**Calculated electron affinity, energy above the bulk, mean nearest-neighbour distance and band gap for single layers**

We calculated electron affinity, energy above the bulk, mean nearest-neighbour distance and band gap for 15 single layers. All values come from r2SCAN+D3(BJ) calculations carried out in GPAW.

```
crystal  electron affinity (eV)  energy above the bulk (J/m²)  mean nearest-neighbour distance (Å)  band gap (eV)
PbF4                      7.438                         0.331                               2.0309            3.6
SnF4                      5.995                         0.437                               1.9381            5.2
SnPbI6                    5.343                         0.183                               2.9338            1.1
Bi2S3                     5.203                         0.294                               2.7735            1.4
SnS2                      5.130                         0.279                               2.5684            2.0
Hf2SeS3                   5.081                         0.317                               2.5614            1.3
HfS2                      5.069                         0.322                               2.5439            1.7
HgPbTe2                   4.660                         0.272                               2.8848            0.8
PtSe2                     4.371                         0.429                               2.5068            1.5
WMoSe4                    3.850                         0.441                               2.5260            1.6
CdI2                      3.720                         0.190                               3.0027            2.9
WSe2                      3.625                         0.455                               2.5301            1.7
Ga2SeS                    3.528                         0.260                               2.3992            2.7
YCl3                      3.201                         0.141                               2.6403            5.6
AlTe                      3.040                         0.222                               2.6037            2.2
```

On the whole, energy above the bulk and mean nearest-neighbour distance move in opposite directions here: where the energy above the bulk is higher, the mean nearest-neighbour distance is mostly smaller. The tendency does not hold for Hf2SeS3 and Ga2SeS. Although the energy above the bulk of Hf2SeS3 is higher (0.317 J/m² compared with 0.260 J/m²), its mean nearest-neighbour distance of 2.5614 Å is larger than the 2.3992 Å of Ga2SeS. For SnF4 and PtSe2, the energy above the bulk is nearly equal (0.437 J/m² against 0.429 J/m²), whereas the mean nearest-neighbour distance differs markedly (1.9381 Å against 2.5068 Å). Separating the table into crystals that contain selenium and those that do not gives mean energies above the bulk of 0.380 J/m² for the 5 in the first group and 0.267 J/m² for the rest.